The table lists net spin moment per atom, formation energy and volume per atom for 13 crystals of space group Cm, all calculated with PBE in VASP 6.6.1.

| crystal | net moment per atom (μB) | formation energy (eV/atom) | volume per atom (Å³) |
|---|---|---|---|
| MgCo3O4 | 1.125 | -1.15 | 11.9 |
| NbVMoO6 | 0.444 | -2.23 | 12.1 |
| Zr2FeSe2S2 | 0.286 | -1.21 | 21.4 |
| BaSrZrRuO6 | 0.200 | -2.44 | 13.8 |
| La11CrNi3Ge6 | 0.161 | -0.61 | 26.7 |
| MgCu5O6 | 0.154 | -0.78 | 11.8 |
| TiAlIn4As5P | 0.081 | -0.25 | 27.3 |
| Al18Co5Ni2Ru | 0.000 | -0.47 | 14.1 |
| Ni4Ge3As9 | 0.000 | -0.17 | 18.3 |
| Zr3Mn8Al | 0.000 | -0.20 | 13.9 |
| CrRh6B3 | 0.000 | -0.27 | 11.6 |
| Mg17Zn11Ni | 0.000 | -0.09 | 18.4 |
| MnGa12W2 | 0.000 | -0.02 | 16.2 |

On average, the net spin moment per atom is 0.481 μB for the 4 crystals that contain oxygen and 0.059 μB for the others. A tendency is clear: where the net spin moment per atom is larger, the formation energy is mostly lower. MgCo3O4 runs against this: its net spin moment per atom is larger than that of BaSrZrRuO6 (1.125 μB against 0.200 μB), yet its formation energy, -1.15 eV/atom, is higher than the -2.44 eV/atom of BaSrZrRuO6.

Densities from PBE are usually slightly too low, because the volumes it gives are usually slightly larger than measured. These calculations say nothing about whether each crystal can be made, and a few exist only on paper.